Gap between filled and empty levels and maximum atomic spin moment of point defects in crystals that contain oxygen

The table below gives gap between filled and empty levels and maximum atomic spin moment for 8 point defects in crystals that contain oxygen. All values were obtained from LAK calculations carried out in VASP 6.6.1. All structures used here were relaxed beforehand with r2SCAN.

| crystal | crystal structure | defect | gap between filled and empty levels (eV) | max. spin moment of an atom (μB) |
|---|---|---|---|---|
| ZnO | zinc blende | As-doped, cell of 32 atoms | 0.000 | 0.272 |
| MgZnO2 | R3m | Zn vacancy, cell of 27 atoms | 0.000 | 0.300 |
| Ga2O3 | Ia-3 | Ga vacancy (site 2 of 2), cell of 39 atoms | 0.000 | 0.303 |
| KReO4 | I4_1/a | Sr-doped, cell of 24 atoms | 0.000 | 0.360 |
| Na3SbO4 | P2/c | 12.5% N | 1.715 | 0.611 |
| CrClO | – | 25% N, sheet | 0.060 | 2.809 |
| SiO2 | P4_12_12 | 25% Fe | 0.811 | 3.360 |
| TiVO3 | R3c | Mn-doped, cell of 40 atoms | 0.496 | 4.388 |

Crystals with a larger gap between filled and empty levels tend to have a larger maximum atomic spin moment as well, although the trend is not strict. Na3SbO4 with 12.5% N runs against this trend. Its gap between filled and empty levels is larger than that of Mn-doped TiVO3 (1.715 eV against 0.496 eV), yet its maximum atomic spin moment is smaller (0.611 μB against 4.388 μB).